## Defect formation energy and gap between filled and empty levels computed for point defects in crystals that contain tin

This table lists the defect formation energy and gap between filled and empty levels of 11 point defects in crystals that contain tin, calculated with r2SCAN in VASP.

```
crystal,crystal structure,defect,defect formation energy (eV),gap between filled and empty levels (eV)
Nb2FePtSn2,I-42d,"Nb-on-Fe antisite, cell of 24 atoms",3.282,0.00
SnC,P6_3mc,"Cu interstitial, cell of 33 atoms",3.892,0.00
Ge4SnTe3Se2,Cm,"H interstitial, cell of 31 atoms",1.512,0.00
Si2GeSn,Pmm2,"Si vacancy (next to 4 Sn), cell of 23 atoms",1.654,0.00
MgSn2Pb2Se5,Imm2,"Sn vacancy (site 2 of 2), cell of 29 atoms",0.707,0.03
Cd2GeSnO6,R3,"Cd vacancy (site 2 of 2), cell of 39 atoms",5.711,0.03
SnPb4S5,Immm,"S vacancy (site 3 of 3), cell of 29 atoms",2.337,0.20
Si5SnN8,R-3m,"N vacancy (next to 4 Si), cell of 27 atoms",5.126,0.28
Si5GeSn2,Cmm2,"Ge-on-Sn antisite, cell of 32 atoms",-0.295,0.41
Si7Ge8Sn,F-43m,"Sn-on-Ge antisite (next to 3 Si and 1 Sn), cell of 32 atoms",0.701,0.45
Si4SnC5,I-4,"Sn-on-C antisite (next to 4 Si), cell of 40 atoms",7.010,1.02
```

These data do not suggest a clear dependence of the defect formation energy on the gap between filled and empty levels. Values of the defect formation energy lie between −0.295 eV, for the Ge-on-Sn antisite in Si5GeSn2, and 7.010 eV, for the Sn-on-C antisite in Si4SnC5. Defect energies are given for neutral defects, with atoms exchanged with the pure elements.